Calculated density and mean nearest-neighbour distance, crystals that contain bromine

For 9 crystals that contain bromine, the density and mean nearest-neighbour distance were calculated with PET-OMAD-S using UPET. The results are tabulated below. Mean atomic masses were taken from the formulas, not from the calculations.

| crystal | density (g/cm³) | mean nearest-neighbour distance (Å) | mean atomic mass (u) |
|---|---|---|---|
| GaBi3Br3 (Pm-3m) | 7.1 | 3.012 | 133.77 |
| CsPbBr3 (Pnma) | 5.3 | 3.088 | 115.96 |
| CsRbSnI3Br3 (C2) | 4.6 | 2.927 | 106.39 |
| Cs2Au2Br3Cl3 (Fmm2) | 5.4 | 2.658 | 100.58 |
| CsSnIBrCl (P4/mmm) | 4.2 | 3.098 | 98.77 |
| CsCaBr3 (cubic perovskite) | 3.8 | 3.052 | 82.54 |
| CaCdAsBr (P-6m2) | 4.3 | 2.755 | 76.83 |
| Zn2PBr (P3m1) | 4.3 | 2.354 | 60.41 |
| Rb4BrF3 (Pm-3m) | 3.5 | 3.056 | 59.85 |

The density ranged from 3.5 g/cm³ for Rb4BrF3 up to 7.1 g/cm³ for GaBi3Br3. In most cases, a crystal with a higher density also showed a higher mean atomic mass.

Zn2PBr and CsCaBr3 were one exception. Although Zn2PBr had the higher density (4.3 g/cm³, against 3.8 g/cm³ for CsCaBr3), its mean atomic mass of 60.41 u was lower than the 82.54 u of CsCaBr3. CsCaBr3 had heavier atoms than Zn2PBr and was still less dense. This followed entirely from the larger volume per atom, 35.840 Å³ compared with 23.308 Å³, since density is mean atomic mass over volume per atom.